## Computed formation energy, mean nearest-neighbour distance and band gap in crystals of space group C2

For 14 crystals of space group C2, the formation energy, mean nearest-neighbour distance and band gap were calculated with PBEsol, using VASP. The values are collected below. The mean atomic mass needs no calculation of the crystal. It is fixed by the chemical formula.

| crystal | formation energy (eV/atom) | mean nearest-neighbour distance (Å) | mean atomic mass (u) | band gap (eV) |
|---|---|---|---|---|
| B3BiO6 | -2.23 | 1.452 | 33.7 | 3.9 |
| Mg3ZnSi4O12 | -2.76 | 1.705 | 22.1 | 4.1 |
| Pb3P2O8 | -1.96 | 1.752 | 62.4 | 3.6 |
| Hf3Si2Ge2SnO16 | -2.74 | 1.785 | 46.3 | 3.1 |
| Nb2Pb3O8 | -2.02 | 1.984 | 72.0 | 2.9 |
| Y2ScAl2GaN6 | -1.27 | 2.101 | 35.9 | 1.0 |
| ScAl2In3N6 | -0.60 | 2.140 | 44.0 | 1.7 |
| TaNb7C4N4 | -0.83 | 2.220 | 58.5 | 0.0 |
| ZrHf3Sn2O2 | -1.42 | 2.305 | 112.0 | 0.0 |
| Cu2Ag4AsPSe8 | -0.07 | 2.391 | 81.0 | 0.0 |
| Nb2ZnCdSe7 | -0.41 | 2.416 | 83.3 | 0.3 |
| ZrSeS | -1.45 | 2.589 | 67.4 | 0.0 |
| AlGaIn2Te2Se2 | -0.24 | 2.677 | 92.4 | 0.0 |
| CsRbGeI3Br3 | -1.12 | 2.866 | 101.3 | 0.0 |

The mean nearest-neighbour distance ranges from 1.452 Å for B3BiO6 up to 2.866 Å for CsRbGeI3Br3. As a tendency, the crystals with the larger mean nearest-neighbour distances are those with the smaller band gaps, with some exceptions. Nb2ZnCdSe7 and TaNb7C4N4 go the other way. Although the mean nearest-neighbour distance of Nb2ZnCdSe7 is larger (2.416 Å versus 2.220 Å), its band gap of 0.3 eV is larger than the 0.0 eV found for TaNb7C4N4. With PBEsol, calculated band gaps tend to come out smaller than measured values.